# Crystals of 5 elements: longitudinal speed of sound and formation energy from calculation

The table lists the calculated longitudinal speed of sound and formation energy of 12 crystals of 5 elements, obtained at the SevenNet-l3i5 level with SevenNet.

\begin{tabular}{lrrr}
\hline
crystal & structure & longitudinal speed of sound (km/s) & formation energy (eV/atom) \\
\hline
Al2GaCd3Bi3Te3 & Cm & 2.94 & -0.2049 \\
AlInHgTe2Se2 & C2 & 2.78 & -0.4630 \\
ZrHfTiNbO8 & P2 & 6.19 & -3.0569 \\
TaWMoAsP2 & Cm & 5.16 & -0.5344 \\
Al3Ga5Te2Se2S4 & P1 & 3.44 & -0.5499 \\
LuYSiGeO7 & P1 & 6.23 & -2.9347 \\
Al3GaTeSeS2 & P1 & 3.99 & -0.5896 \\
Ga4In2SbAs4P & Pm & 4.18 & -0.2744 \\
SrAlGaGe2O8 & P3 & 5.64 & -2.2337 \\
ZnCu2GeTe2Se2 & P1 & 3.79 & -0.2783 \\
Ga2CuAgTe2S2 & C2 & 3.76 & -0.3690 \\
GaInP2N4O2 & P1 & 6.34 & -0.6760 \\
\hline
\end{tabular}

At one end of the range was Al2GaCd3Bi3Te3, with a formation energy of -0.2049 eV/atom. At the other was ZrHfTiNbO8, with -3.0569 eV/atom. Crystals with a higher formation energy mostly had a lower longitudinal speed of sound. One exception was Ga4In2SbAs4P compared with Al3Ga5Te2Se2S4. Its formation energy was higher, at -0.2744 eV/atom versus -0.5499 eV/atom, but its longitudinal speed of sound, at 4.18 km/s, was higher than the 3.44 km/s of Al3Ga5Te2Se2S4. Averaged over the 4 crystals that contain oxygen, the formation energy came to -2.2253 eV/atom. For the others it was -0.4079 eV/atom.